The 8 crystals of space group P4mm in the following table are characterised by their elastic constant C12 and Young's modulus, each value being the result of a calculation with MACE-MPA-0 in MACE 0.3.16.

\begin{tabular}{lrr}
\hline
crystal & C12 (GPa) & Young's modulus (GPa) \\
\hline
TiTaNbRu3 & 116.40 & 174.06 \\
TaAlCoRu & 175.51 & 252.66 \\
TaCo3Ru3Mo & 184.71 & 304.33 \\
FeNi2Pt & 107.16 & 241.86 \\
Al5Co2PtRu2 & 136.87 & 255.11 \\
MnZnAlCu & 54.02 & 135.45 \\
TiIr3Ru3Mo & 211.92 & 406.88 \\
NiPtSiGe & 128.53 & 137.40 \\
\hline
\end{tabular}

The highest Young's modulus in the table belongs to TiIr3Ru3Mo and the lowest to MnZnAlCu, the two values being 406.88 GPa and 135.45 GPa. A tendency can be seen between the two properties, in that a higher Young's modulus usually comes with a higher elastic constant C12. A departure from this tendency is seen for FeNi2Pt and NiPtSiGe. Of the two, FeNi2Pt has the higher Young's modulus, 241.86 GPa compared with 137.40 GPa, whereas its elastic constant C12, 107.16 GPa, is lower than the 128.53 GPa of NiPtSiGe. A similar Young's modulus does not imply a similar elastic constant C12, as MnZnAlCu and NiPtSiGe show: their Young's moduli of 135.45 GPa and 137.40 GPa nearly coincide, while their elastic constants C12 are 54.02 GPa and 128.53 GPa.